# Crystals that contain iron: net spin moment per atom and Fermi velocity

The net spin moment per atom and Fermi velocity given here for 14 crystals that contain iron are computed values. They come from r2SCAN calculations carried out with Quantum ESPRESSO. Structural relaxation was done separately, using PBEsol. The column for mean atomic mass needs no calculation. The formula of each crystal determines it.

| crystal | structure | net moment per atom (μB) | mean atomic mass (u) | mean Fermi velocity (×10⁵ m/s) |
|---|---|---|---|---|
| Fe3N | P-6m2 | 1.7 | 45.39 | 2.041 |
| AlFe | CsCl type | 1.0 | 41.41 | 2.996 |
| FeNi2Pt | Pmm2 | 1.2 | 92.08 | 3.068 |
| VFeC | P3m1 | 0.7 | 39.60 | 3.135 |
| FePd | CsCl type | 1.8 | 81.13 | 3.524 |
| FePtB2 | Amm2 | 0.5 | 68.14 | 3.554 |
| FeNiPdPt | Pmmm | 1.3 | 104.01 | 4.123 |
| FeCoNiPd | Pmmm | 1.5 | 69.97 | 4.202 |
| MnFeNiPt | P4mm | 2.0 | 91.14 | 4.608 |
| Fe2NiPt | P4/mmm | 1.8 | 91.37 | 4.778 |
| MnFeCo2 | P2/m | 2.5 | 57.16 | 5.033 |
| Fe2NiPt | I4/mmm | 1.8 | 91.37 | 5.201 |
| FeCo | Cmmm | 2.4 | 57.39 | 5.810 |
| FeCo | CsCl type | 2.4 | 57.39 | 8.482 |

Of all crystals listed, MnFeCo2 has the largest net spin moment per atom (2.5 μB). FePtB2 has the smallest net spin moment per atom (0.5 μB). There is a tendency for net spin moment per atom and Fermi velocity to move in the same direction. Crystals with a larger net spin moment per atom mostly show a higher Fermi velocity. Compare Fe3N with FePtB2. The net spin moment per atom is 1.7 μB for Fe3N and 0.5 μB for FePtB2. The Fermi velocity, however, is 2.041 ×10⁵ m/s for Fe3N and 3.554 ×10⁵ m/s for FePtB2, so that of Fe3N is lower. Of the crystals listed, 4 contain cobalt. These have a mean net spin moment per atom of 2.2 μB, compared with 1.4 μB for the remainder.